Calculated density and volume per atom of crystals of four elements

For 16 crystals of four elements, the density and volume per atom below were calculated with PBEsol in VASP. The mean atomic mass needs no calculation of the crystal. The formula gives it.

| crystal | structure | mean atomic mass (u) | density (g/cm³) | volume per atom (Å³) |
|---|---|---|---|---|
| ScAl2GaO6 | I-42m | 26.5 | 4.72 | 9.3 |
| TiNbMo2O8 | Immm | 38.4 | 5.80 | 11.0 |
| LaNbGe2O8 | I-4m2 | 42.1 | 5.53 | 12.6 |
| LaLu2YO6 | R32 | 67.4 | 8.06 | 13.9 |
| Sc2Al2GaAs5 | Imm2 | 58.8 | 3.96 | 24.7 |
| YScGa2N4 | P4mm | 41.2 | 6.00 | 11.4 |
| Al3InAs3N | Cm | 54.3 | 4.49 | 20.1 |
| ZrHfNb2O8 | Cm | 48.6 | 6.17 | 13.1 |
| YFeNi2Pt2 | Amm2 | 108.7 | 11.94 | 15.1 |
| Cu2Ag3PdSn2 | Pm | 99.3 | 10.09 | 16.3 |
| Ga2Tl2Te3Se | Fmm2 | 126.2 | 7.34 | 28.5 |
| Y2PtSnO6 | R-3 | 58.8 | 7.15 | 13.6 |
| Ga4TeSeO4 | Cmmm | 54.9 | 6.50 | 14.0 |
| WMoS3O | Imm2 | 65.3 | 6.69 | 16.2 |
| KScSn2O6 | Pmm2 | 41.7 | 5.13 | 13.5 |
| PdPt3Si3Ge | Pm | 106.1 | 11.65 | 15.1 |

The highest density belongs to YFeNi2Pt2, at 11.94 g/cm³, and the lowest density to Sc2Al2GaAs5, at 3.96 g/cm³. Where the mean atomic mass is higher, the density tends to be higher as well. The tendency does not hold for Sc2Al2GaAs5 against YScGa2N4. With a mean atomic mass of 58.8 u against 41.2 u, Sc2Al2GaAs5 still has a density of 3.96 g/cm³, which is lower than the 6.00 g/cm³ of YScGa2N4. Density is mean atomic mass over volume per atom. The atoms of Sc2Al2GaAs5 are heavier than those of YScGa2N4, but its volume per atom, 24.7 Å³ against 11.4 Å³, is larger by more, so Sc2Al2GaAs5 is the less dense. Likewise, Al3InAs3N has a higher mean atomic mass than TiNbMo2O8, 54.3 u compared with 38.4 u, and still its density is lower, 4.49 g/cm³ compared with 5.80 g/cm³. The lower density of Al3InAs3N comes from the room its atoms take up: volume per atom 20.1 Å³, compared with 11.0 Å³ for TiNbMo2O8. This outweighs their greater mass. Split the table: 3 crystals contain platinum, with a mean density of 10.25 g/cm³. The others average 6.19 g/cm³.